Crystals that contain oxygen: transverse speed of sound and elastic constant C33

The table below lists the transverse speed of sound and elastic constant C33 of 9 crystals that contain oxygen, calculated with MACE-MPA-0 in MACE 0.3.16.

```
crystal,transverse speed of sound (km/s),C33 (GPa)
ZnSiO3 (R3c),4.84,357.2
ScAl2Ga5O12 (R3),4.14,317.3
VCrO3 (R32),4.03,282.9
YScO3 (R-3),3.92,213.7
SnO2 (rutile),3.56,355.1
FeNiO2 (P4/mmm),3.42,275.7
Y2TeO6 (R-3),2.71,81.1
MgZn3Cd2O6 (P3m1),2.30,174.2
BaYAu2O5 (P4/mmm),1.77,72.6
```

Where the elastic constant C33 is higher, the transverse speed of sound is usually higher too. VCrO3 and SnO2 break the rule: SnO2 has a higher elastic constant C33 (355.1 GPa against 282.9 GPa) and still a lower transverse speed of sound (3.56 km/s against 4.03 km/s).

A similar elastic constant C33 does not mean a similar transverse speed of sound. ZnSiO3 and SnO2 have an elastic constant C33 of 357.2 GPa and 355.1 GPa, but a transverse speed of sound of 4.84 km/s and 3.56 km/s. Take the 3 crystals that contain yttrium. Their mean elastic constant C33 is 122.5 GPa, against 293.7 GPa for the others.